## Table of band gap, lattice parameter b and lattice parameter a for crystals of space group P2/m that contain nitrogen

The following table covers 10 crystals of space group P2/m that contain nitrogen and gives their band gap, lattice parameter b and lattice parameter a as calculated with PBEsol in Quantum ESPRESSO. The mean atomic mass does not come from the calculations. It follows directly from the formula.

| crystal | band gap (eV) | b (Å) | a (Å) | mean atomic mass (u) |
|---|---|---|---|---|
| TaNb7N8 | 0.00 | 3.085 | 5.382 | 58.96 |
| BaSrBrN | 1.13 | 3.994 | 6.930 | 79.72 |
| ZrHf2C2N | 0.00 | 3.249 | 5.623 | 81.04 |
| HfTi2NbN4 | 0.00 | 3.055 | 5.296 | 52.89 |
| YSc2AlN4 | 0.18 | 3.179 | 5.502 | 32.73 |
| YSc2InN4 | 0.71 | 3.273 | 5.620 | 43.71 |
| Sc2InBN4 | 0.30 | 3.352 | 5.355 | 33.95 |
| YSc2GaN4 | 0.41 | 3.196 | 5.546 | 38.07 |
| ZrTi7N8 | 0.00 | 3.005 | 5.210 | 33.65 |
| Ti6CN5 | 0.00 | 2.981 | 5.171 | 30.77 |

In general, where the band gap is larger, the lattice parameter b is larger too. YSc2AlN4 and ZrHf2C2N go the other way. YSc2AlN4 has the larger band gap, 0.18 eV against 0.00 eV, and still its lattice parameter b is smaller, 3.179 Å against 3.249 Å. The band gap increases step by step along YSc2AlN4 0.18 eV, YSc2GaN4 0.41 eV, YSc2InN4 0.71 eV, where only one element moves down its group. Averaged over the 3 crystals that contain titanium, the band gap is 0.00 eV. The other crystals average 0.39 eV. Measured band gaps are usually larger than those that PBEsol gives.